**Computed lattice parameter a, density and band gap across crystals with the half-Heusler structure**

In the following table, 9 crystals with the half-Heusler structure are compared by their lattice parameter a, density and band gap, each value calculated with r2SCAN in GPAW 26.7.0.

```
crystal	a (Å)	density (g/cm³)	band gap (eV)
HfPdSn	6.325	10.593	0.483
ZnHF	4.880	4.879	2.656
ZrPtGe	6.166	10.168	1.322
TaCoSi	5.600	10.135	1.461
HfCoBi	6.152	12.732	1.145
NbCoSi	5.603	6.796	1.093
CaBrCl	6.922	3.113	4.854
SrHF	5.813	3.639	4.932
VCoSi	5.395	5.835	0.829
```

Of all the entries, HfCoBi reaches the highest density and CaBrCl the lowest density, at 12.732 g/cm³ and 3.113 g/cm³ respectively. A tendency can be seen for the density to be lower in crystals whose band gap is larger. Against this trend, ZrPtGe has a larger band gap than VCoSi (1.322 eV and 0.829 eV), but a density that is higher, 10.168 g/cm³ as opposed to 5.835 g/cm³. Along the series VCoSi 5.835 g/cm³, NbCoSi 6.796 g/cm³, TaCoSi 10.135 g/cm³, in which one element moves down its group, the density rises at each step.